Below are calculated values of the gap between filled and empty levels and defect formation energy for 12 point defects in crystals that contain selenium, obtained with PBEsol in VASP.

```json
[
  {"crystal": "Zn4TeSe3", "crystal structure": "R3m", "defect": "Se vacancy (site 2 of 3), cell of 31 atoms", "gap between filled and empty levels (eV)": 0.7, "defect formation energy (eV)": 3.5},
  {"crystal": "Mg3SeS2", "crystal structure": "I-4m2", "defect": "Mg interstitial, cell of 31 atoms", "gap between filled and empty levels (eV)": 0.6, "defect formation energy (eV)": 2.9},
  {"crystal": "ZnCd4Te4Se", "crystal structure": "R3m", "defect": "Te vacancy (site 3 of 4), cell of 29 atoms", "gap between filled and empty levels (eV)": 0.6, "defect formation energy (eV)": 2.5},
  {"crystal": "Na3CaLuSe4", "crystal structure": "P-43m", "defect": "Na-on-Ca antisite, cell of 36 atoms", "gap between filled and empty levels (eV)": 0.0, "defect formation energy (eV)": 2.1},
  {"crystal": "CsAsSe2", "crystal structure": "P2_1/c", "defect": "As vacancy (site 1 of 2), cell of 31 atoms", "gap between filled and empty levels (eV)": 0.0, "defect formation energy (eV)": 1.2},
  {"crystal": "Mg2Zn2SeS3", "crystal structure": "P3m1", "defect": "Mg interstitial, cell of 33 atoms", "gap between filled and empty levels (eV)": 0.6, "defect formation energy (eV)": 1.1},
  {"crystal": "Sn3TeSe2", "crystal structure": "P-3m1", "defect": "Sn vacancy (next to 3 Se and 3 Te), cell of 23 atoms", "gap between filled and empty levels (eV)": 0.0, "defect formation energy (eV)": 0.9},
  {"crystal": "MnCdSe2", "crystal structure": "C2/m", "defect": "Mn-on-Cd antisite, cell of 32 atoms", "gap between filled and empty levels (eV)": 0.2, "defect formation energy (eV)": 0.4},
  {"crystal": "GeSeS", "crystal structure": "I2_12_12_1", "defect": "Se-on-S antisite, cell of 36 atoms", "gap between filled and empty levels (eV)": 1.5, "defect formation energy (eV)": 0.2},
  {"crystal": "Zn2Pb6Se5S3", "crystal structure": "Pm", "defect": "Se-on-S antisite (next to 3 Zn), cell of 32 atoms", "gap between filled and empty levels (eV)": 0.5, "defect formation energy (eV)": 0.0},
  {"crystal": "Zn3Cd3SeS5", "crystal structure": "P3m1", "defect": "Zn-on-Cd antisite (site 3 of 3), cell of 36 atoms", "gap between filled and empty levels (eV)": 0.5, "defect formation energy (eV)": -0.5},
  {"crystal": "Mg2TeSe", "crystal structure": "Pmn2_1", "defect": "Se-on-Te antisite, cell of 32 atoms", "gap between filled and empty levels (eV)": 1.9, "defect formation energy (eV)": -0.8}
]
```

The defect formation energy does not follow the gap between filled and empty levels in any evident way here. Across the table, the defect formation energy ranges from -0.8 eV for the Se-on-Te antisite in Mg2TeSe to 3.5 eV for the Se vacancy in Zn4TeSe3.

The defect energies refer to neutral defects, with atoms exchanged with the pure elements.